## Properties of crystals of three elements: elastic constant C13 and transverse speed of sound

The following entries cover 9 crystals of three elements. Their elastic constant C13 and transverse speed of sound are calculated values, obtained with rigid-ion Morse in LAMMPS 22 Jul 2025.

| crystal | structure | C13 (GPa) | transverse speed of sound (km/s) |
|---|---|---|---|
| BaSr2O3 | P-3m1 | 53.0 | 2.58 |
| BaSnO3 | R-3 | 59.9 | 2.66 |
| ZrZnO3 | R-3 | 84.3 | 2.88 |
| CaSnO3 | R-3 | 88.3 | 3.54 |
| Ca4ZnO5 | R-3m | 91.6 | 3.69 |
| ZrZnO3 | R3c | 123.2 | 4.10 |
| MgZnO2 | P-4m2 | 127.1 | 2.82 |
| ScAl3O6 | R3 | 145.0 | 5.29 |
| Zr2GeO6 | P-3m1 | 239.3 | 4.31 |

On the whole, the transverse speed of sound is higher where the elastic constant C13 is higher. Compared with CaSnO3, MgZnO2 has the higher elastic constant C13 (127.1 GPa against 88.3 GPa) and yet the lower transverse speed of sound (2.82 km/s against 3.54 km/s).